Using SevenNet-l3i5 in SevenNet, we computed the transverse speed of sound and elastic constant C11 of 12 crystals of space group R-3. The table summarizes these results.

| crystal | transverse speed of sound (km/s) | C11 (GPa) |
|---|---|---|
| Al3GaO6 | 5.0 | 395 |
| CaSc2SnO6 | 3.9 | 239 |
| Y2ScAlO6 | 3.7 | 302 |
| Al3GaS6 | 3.3 | 146 |
| Ca2LaRuO6 | 3.3 | 216 |
| In2CdSiO6 | 3.2 | 284 |
| La2ZrPbO6 | 2.4 | 175 |
| La2HfPbO6 | 2.3 | 184 |
| ZnGeH6 | 2.2 | 41 |
| Al3GaSe6 | 2.2 | 106 |
| Zr3Hf3AlGe | 2.0 | 154 |
| La2HgSnO6 | 1.5 | 161 |

Among these crystals, the elastic constant C11 is highest for Al3GaO6 (395 GPa). It is lowest for ZnGeH6 (41 GPa). Crystals with a higher transverse speed of sound tend to have a higher elastic constant C11. The trend is not strict.

An exception appears for Al3GaS6 and La2HfPbO6. Their transverse speeds of sound are 3.3 km/s and 2.3 km/s, so the transverse speed of sound of Al3GaS6 is higher. Their elastic constants C11 are 146 GPa and 184 GPa, so the elastic constant C11 of Al3GaS6 is lower. The trend likewise fails for ZnGeH6 and La2HgSnO6. With 2.2 km/s against 1.5 km/s, ZnGeH6 has the higher transverse speed of sound. The elastic constant C11 of ZnGeH6 (41 GPa) is still lower than that of La2HgSnO6 (161 GPa). The 8 crystals that contain oxygen have a mean elastic constant C11 of 244 GPa. The remaining crystals average 112 GPa.